The table lists mean nearest-neighbour distance and maximum zone-centre phonon frequency without LO shift for 8 crystals that contain yttrium. All values were calculated with PBEsol in Quantum ESPRESSO 7.5.

```
crystal           mean nearest-neighbour distance (Å)  max. phonon at Γ, no LO shift (cm⁻¹)
YCd (CsCl type)                                  3.19                                130.24
YSb (rock salt)                                  3.06                                168.77
LiYTe2 (R-3m)                                    3.00                                227.58
YVSe4 (I4_1/amd)                                 2.35                                394.33
YNi2Si2 (I4/mmm)                                 2.43                                400.75
BaYSe2F (P4/mmm)                                 2.67                                431.18
YGaN2 (I-42d)                                    2.05                                635.52
YAsO3 (R3m)                                      1.88                                724.45
```

There is a tendency here. A higher maximum zone-centre phonon frequency without LO shift mostly means a smaller mean nearest-neighbour distance. BaYSe2F and YVSe4 are one exception. The maximum zone-centre phonon frequency without LO shift of BaYSe2F is higher (431.18 cm⁻¹ against 394.33 cm⁻¹). But its mean nearest-neighbour distance is larger (2.67 Å against 2.35 Å). The largest mean nearest-neighbour distance in the table belongs to YCd. The smallest belongs to YAsO3.